Here we have 12 films that contain rhodium, and for each one the work function and density of states near the Fermi level were calculated with LDA, using VASP. All crystal structures had been relaxed with PBEsol before these calculations were run.

```
crystal         crystal structure                     film  work function (eV)  DOS within 0.2 eV of the Fermi level (states/eV per atom)
Pt2Rh3(001)                     –   9 Å, Pt at the surface               5.943                                                        1.5
RhRu(100)                      C2                    5.7 Å               5.119                                                        1.3
NbRh(110)                       –   8 Å, Rh at the surface               4.688                                                        1.2
Nb2RhIr(110)                    –   8 Å, Ir at the surface               4.808                                                        1.2
FeRh(110)               CsCl type                    4.2 Å               5.141                                                        1.1
Al2RhRu(110)               P4/mmm                    4.2 Å               5.030                                                        1.0
RhO2(100)                  rutile                   11.2 Å               6.715                                                        0.8
Ti2Al3Rh3(111)                  –   9 Å, Rh at the surface               4.637                                                        0.8
MnRh2Sn(110)              Heusler                    6.6 Å               4.819                                                        0.8
Rh2Ir3W5(100)                   –  11 Å, Rh at the surface               5.146                                                        0.8
Al3CoRhRu(010)               Amm2                    8.3 Å               5.019                                                        0.7
Rh2SiGe(010)               Pmc2_1                    6.4 Å               4.750                                                        0.4
```

Sorting by density of states near the Fermi level leaves the work functions scattered, so for this set there is no clear link between them. Pt2Rh3(001) comes out with the highest density of states near the Fermi level in the table, 1.5 states/eV per atom, while Rh2SiGe(010) has the lowest, 0.4 states/eV per atom.